The table below lists the Poisson's ratio and transverse speed of sound of 11 crystals that contain scandium. All values were calculated with PET-OMAD-S in UPET 0.3.1.

\begin{tabular}{lrrr}
\hline
crystal & structure & Poisson's ratio & transverse speed of sound (km/s) \\
\hline
Sc3AuRh2 & P-3m1 & 0.38 & 2.00 \\
Sc4CuAg3 & Im-3m & 0.33 & 2.32 \\
Sc2Al2GaN5 & R3m & 0.32 & 4.15 \\
ScTe & NiAs type & 0.32 & 2.11 \\
Sc5AlN6 & R32 & 0.30 & 4.54 \\
YScPt2Sb2 & P-4m2 & 0.29 & 2.35 \\
LuMg3Sc2 & P-3m1 & 0.29 & 2.38 \\
ScGa3 & Cu3Au type & 0.29 & 2.47 \\
Sc3Ga2InN6 & C2/c & 0.27 & 4.31 \\
Y6ScAlN8 & P2/m & 0.24 & 4.42 \\
Sc3Al2InN6 & P-1 & 0.22 & 5.14 \\
\hline
\end{tabular}

The Poisson's ratio runs from 0.22 for Sc3Al2InN6 up to 0.38 for Sc3AuRh2. As a general tendency, the Poisson's ratio is lower where the transverse speed of sound is higher.

Here is one case that does not fit: the transverse speed of sound is 4.15 km/s for Sc2Al2GaN5 and 2.35 km/s for YScPt2Sb2, while the Poisson's ratio is 0.32 for Sc2Al2GaN5 and 0.29 for YScPt2Sb2, so Sc2Al2GaN5 has the higher Poisson's ratio of the two. A further exception shows up when we compare Sc5AlN6 with LuMg3Sc2. Even though Sc5AlN6 has the higher transverse speed of sound of the two (4.54 km/s versus 2.38 km/s), the Poisson's ratio of Sc5AlN6 is higher, with 0.30 while LuMg3Sc2 reaches 0.29. We can split the table into two groups: 5 crystals that contain nitrogen, with a mean Poisson's ratio of 0.27, and the rest, with a mean of 0.32.